With LDA in VASP 6.6.1, the band gap and lattice parameter b were calculated for 6 crystals of space group P2/m that contain copper. The results are listed in the table. The mean atomic mass is fixed by the formula. It is not obtained from the calculations.

\begin{tabular}{lrrr}
\hline
crystal & band gap (eV) & b (Å) & mean atomic mass (u) \\
\hline
Al5Cu & 0.000 & 2.79 & 33 \\
Al3Cu2Ag & 0.000 & 2.80 & 53 \\
AlInCu2O4 & 1.258 & 3.03 & 42 \\
LaYCu2O4 & 2.200 & 3.63 & 52 \\
CuSbBr4 & 0.740 & 3.85 & 84 \\
CuSbI4 & 0.404 & 4.09 & 115 \\
\hline
\end{tabular}

In most cases, a higher mean atomic mass goes with a larger lattice parameter b. Exceptions may occur. Against this tendency, the lattice parameter b of Al3Cu2Ag (2.80 Å) is smaller than that of AlInCu2O4 (3.03 Å), although Al3Cu2Ag has a higher mean atomic mass (53 u against 42 u). Nearly equal mean atomic mass does not mean equal lattice parameter b here. Al3Cu2Ag has 53 u and 2.80 Å. LaYCu2O4 has 52 u and 3.63 Å. Averaged over the 3 crystals that contain aluminium, the lattice parameter b is 2.87 Å. Averaged over the others, it is 3.86 Å.